For 9 crystals that contain selenium, I calculated the band gap and mean nearest-neighbour distance with r2SCAN+rVV10, using the unnamed code. The values are collected below. The mean atomic mass requires no calculation beyond the formula itself.

```
crystal,structure,band gap (eV),mean atomic mass (u),mean nearest-neighbour distance (Å)
Ti2MnSe2S4,P3m1,0.000,48.54,2.42
ZrSeS,P3m1,0.567,67.42,2.62
Zn5CdSe6,P3m1,1.456,76.09,2.46
Sb4Te2Se3S,Pm,0.499,101.12,2.75
GePbSe2,R3m,0.512,109.44,2.68
Ta2WTe2Se2S2,P3m1,0.000,113.67,2.59
Re2Mo2Te7Se,Pm,0.000,128.04,2.68
Hg2PbSe2S,P-3m1,0.000,133.06,2.85
W2Te3Se,P-3m1,0.551,138.24,2.66
```

A mean band gap of 0.213 eV is found for the 5 crystals that contain sulfur, compared with 0.630 eV for the remainder. The band gap and the mean atomic mass vary largely independently of each other in these data.

It should be kept in mind that such calculations do not show whether every one of these crystals can be made. Some are known only as hypothetical structures.